### Results for crystals that contain oxygen: Young's modulus, effective electron mass and Poisson's ratio

The table lists Young's modulus, effective electron mass and Poisson's ratio for 11 crystals that contain oxygen, calculated with PBEsol in VASP 6.6.1.

| crystal | structure | Young's modulus (GPa) | electron mass (mₑ) | Poisson's ratio |
|---|---|---|---|---|
| Cs2Rb2Br2O | I4/mmm | 15.2 | 0.39 | 0.32 |
| GeO2 | P4_12_12 | 51.0 | 0.45 | 0.07 |
| BaMo2PbO8 | I-4 | 61.7 | 1.29 | 0.35 |
| CaZn3O4 | Amm2 | 68.5 | 0.23 | 0.40 |
| CaZn3O4 | I-42m | 80.7 | 0.26 | 0.39 |
| ScInCu2O4 | P2/m | 106.5 | 0.66 | 0.37 |
| ScInCu2O4 | P-3m1 | 113.6 | 0.49 | 0.37 |
| Ba2BiAsO6 | Fm-3m | 173.4 | 0.30 | 0.29 |
| Sc2ZnO4 | spinel | 197.1 | 0.43 | 0.30 |
| SrSn2PbO6 | Pmm2 | 199.2 | 0.25 | 0.27 |
| HfTiSn2O8 | C2/m | 253.2 | 0.51 | 0.30 |

Of all entries, BaMo2PbO8 has the largest effective electron mass, at 1.29 mₑ, and CaZn3O4 (Amm2) the smallest, at 0.23 mₑ. Here the Poisson's ratio and the effective electron mass are not clearly related.